### Calculated band gap and formation energy for crystals of space group Cm that contain oxygen

This table lists the band gap and formation energy of 13 crystals of space group Cm that contain oxygen, as calculated with LDA in Quantum ESPRESSO. No calculation is involved in the mean atomic mass, which is taken from the formula.

| crystal | mean atomic mass (u) | band gap (eV) | formation energy (eV/atom) |
|---|---|---|---|
| TiVO4 | 27.13 | 0.0 | -3.054 |
| Sc2AlGaO6 | 28.26 | 4.1 | -3.282 |
| Mg2Ti3SnO10 | 29.43 | 2.9 | -3.063 |
| TiZnMoO6 | 33.91 | 2.1 | -2.476 |
| TiNbO4 | 34.13 | 0.0 | -3.129 |
| Al3In2CuO8 | 35.87 | 0.0 | -2.460 |
| Mg2TiSn3O10 | 38.29 | 2.8 | -2.487 |
| Mn2MoSnO7 | 39.68 | 0.3 | -1.773 |
| Y4ZrHfSi2O14 | 41.16 | 4.6 | -3.685 |
| Sc2Cd3SiO8 | 41.66 | 1.1 | -2.379 |
| SiGePb2O6 | 61.11 | 0.0 | -1.775 |
| BaZr2PbO6 | 62.30 | 3.4 | -3.233 |
| CrPdSeO | 63.35 | 0.0 | -0.744 |

Crystals with a larger band gap mostly have a lower formation energy. One exception is TiZnMoO6: its band gap is larger than that of TiNbO4 (2.1 eV against 0.0 eV), yet its formation energy is higher (-2.476 eV/atom against -3.129 eV/atom).